Calculated volume per atom, formation energy and density for crystals of space group Pmm2

The table lists volume per atom, formation energy and density for 7 crystals of space group Pmm2, calculated with optB88-vdW in CP2K. Mean atomic masses follow from the chemical formulas and are not results of the calculations.

```json
[
  {"crystal": "ZrVMo2Si4", "mean atomic mass (u)": 55.80, "volume per atom (Å³)": 15.69, "formation energy (eV/atom)": -0.16, "density (g/cm³)": 5.9},
  {"crystal": "ReMo3S8", "mean atomic mass (u)": 60.88, "volume per atom (Å³)": 18.16, "formation energy (eV/atom)": -0.97, "density (g/cm³)": 5.6},
  {"crystal": "NbW3S8", "mean atomic mass (u)": 75.08, "volume per atom (Å³)": 18.75, "formation energy (eV/atom)": -1.09, "density (g/cm³)": 6.6},
  {"crystal": "Hf2BrN2Cl", "mean atomic mass (u)": 83.39, "volume per atom (Å³)": 19.93, "formation energy (eV/atom)": -2.15, "density (g/cm³)": 6.9},
  {"crystal": "TaNbAs2", "mean atomic mass (u)": 105.92, "volume per atom (Å³)": 17.98, "formation energy (eV/atom)": -0.54, "density (g/cm³)": 9.8},
  {"crystal": "TaNbW2Se8", "mean atomic mass (u)": 106.11, "volume per atom (Å³)": 22.28, "formation energy (eV/atom)": -0.69, "density (g/cm³)": 7.9},
  {"crystal": "TaW2MoTe8", "mean atomic mass (u)": 138.78, "volume per atom (Å³)": 27.64, "formation energy (eV/atom)": -0.16, "density (g/cm³)": 8.3}
]
```

The largest volume per atom is found for TaW2MoTe8 and the smallest volume per atom for ZrVMo2Si4, at 27.64 Å³ and 15.69 Å³. A higher mean atomic mass generally goes with a larger volume per atom in this set.

The trend does not hold for TaNbAs2 and NbW3S8. With 105.92 u against 75.08 u, the mean atomic mass of TaNbAs2 is higher, while its volume per atom, 17.98 Å³ against 18.75 Å³, is smaller. Averaged over the 3 crystals that contain tungsten, the volume per atom is 22.89 Å³. For the rest it is 17.94 Å³.